## Computed band gap and effective electron mass for crystals that contain lutetium

Calculated values of the band gap and effective electron mass for 6 crystals that contain lutetium are summarized below. The calculations used LDA as implemented in GPAW. All structures used here were relaxed beforehand with PBEsol. The mean atomic mass in the table is not a result of the calculations but follows directly from the formula.

```
crystal    structure  band gap (eV)  mean atomic mass (u)  electron mass (mₑ)
Li2LuYF8         I-4           7.19                 35.81                 0.6
LiLuF4        I4_1/a           7.01                 42.98                 0.5
LuYSc2O6          R3           4.08                 44.98                 1.5
LuGaO3           R3c           3.37                 58.54                 0.4
LuAlGa2O6         Cm           2.86                 43.74                 0.3
RbLuTe2         R-3m           1.14                128.91                 0.4
```

The values of the effective electron mass span a range between LuAlGa2O6, at 0.3 mₑ, and LuYSc2O6, at 1.5 mₑ. A larger effective electron mass is mostly accompanied by a larger band gap in this set, though not in every case. LuYSc2O6 runs against this trend. Its effective electron mass is larger than that of Li2LuYF8 (1.5 mₑ against 0.6 mₑ), yet its band gap is smaller (4.08 eV against 7.19 eV).